For 10 point defects in crystals that contain cobalt we computed the outward shift of the neighbours, defect formation energy and maximum shift of a host atom with MACE-MPA-0 in MACE 0.3.16, and the results are collected in the table.

| crystal | crystal structure | defect | mean outward shift of neighbours (Å) | defect formation energy (eV) | max. shift of a host atom (Å) |
|---|---|---|---|---|---|
| AlCo | C2/m | Al-on-Co antisite, cell of 36 atoms | 0.04 | -0.38 | 0.148 |
| CoNi | P4/mmm | Co-on-Ni antisite, cell of 32 atoms | 0.00 | 0.00 | 0.006 |
| CoNiCu | P3m1 | Co-on-Ni antisite, cell of 27 atoms | 0.00 | 0.00 | 0.010 |
| LaCoSi | P4/nmm | Si-on-Co antisite, cell of 24 atoms | 0.12 | 0.89 | 0.125 |
| Co3IrSi4 | R3 | Si vacancy (next to 5 Co, 2 Ir and 6 Si), cell of 31 atoms | -0.03 | 1.58 | 0.181 |
| Co2Ir | CdI2 type | Co vacancy, cell of 26 atoms | 0.00 | 1.86 | 0.036 |
| FeCo | R-3m | Co vacancy, cell of 31 atoms | -0.03 | 1.96 | 0.066 |
| Co2NiSi6 | I4/mmm | Ni vacancy, cell of 35 atoms | -0.09 | 2.43 | 0.099 |
| Co3NiSi8 | Cmmm | Si-on-Co antisite (site 2 of 2), cell of 24 atoms | 0.11 | 3.14 | 0.118 |
| CoNiSi4 | Pmmn | Si-on-Co antisite, cell of 24 atoms | 0.10 | 3.39 | 0.107 |

Among these crystals, the Al-on-Co antisite in AlCo has the lowest defect formation energy, -0.38 eV, while the Si-on-Co antisite in CoNiSi4 has the highest defect formation energy, 3.39 eV. Knowing the defect formation energy of a crystal in this table tells you little about its maximum shift of a host atom. If we split the table into the 5 crystals that contain silicon and the rest, the mean defect formation energy comes out at 2.29 eV and 0.69 eV respectively.

Each defect is neutral, and its energy is counted for atoms exchanged with the pure elements.